Using SIESTA 5.4.2 with LDA, we computed the ionisation energy, electron affinity and band gap of 7 films that contain selenium, and the table reports the results. Prior to these calculations, the structures were relaxed with r2SCAN.

```
crystal             crystal structure    film  ionisation energy (eV)  electron affinity (eV)  band gap (eV)
Mg2SeS(110)                    P4/mmm   5.3 Å                     5.8                     3.1           2.72
Li3AlGa2Se3S3(010)                 Cm  16.5 Å                     5.5                     4.4           1.09
ZnCdSeS(010)                   Pmc2_1  21.1 Å                     5.9                     4.6           1.24
Sc2GeTe3Se(010)                  Imm2  14.5 Å                     4.8                     4.4           0.33
Pb4TeSeS2(100)                   C2/m  21.1 Å                     5.2                     4.6           0.62
ZnCd4Te4Se(11-20)                 R3m   4.5 Å                     5.7                     3.6           2.15
Cd5Se2S3(100)                   I-4m2   6.3 Å                     5.9                     4.3           1.60
```

As a rule, though not without exceptions, the crystals with the larger electron affinities show the smaller band gaps. An example that departs from the trend is ZnCdSeS(010). Its electron affinity of 4.6 eV lies above the 4.4 eV of Sc2GeTe3Se(010), yet its band gap is larger: 1.24 eV against 0.33 eV. The band gap ranges from 0.33 eV for Sc2GeTe3Se(010) to 2.72 eV for Mg2SeS(110).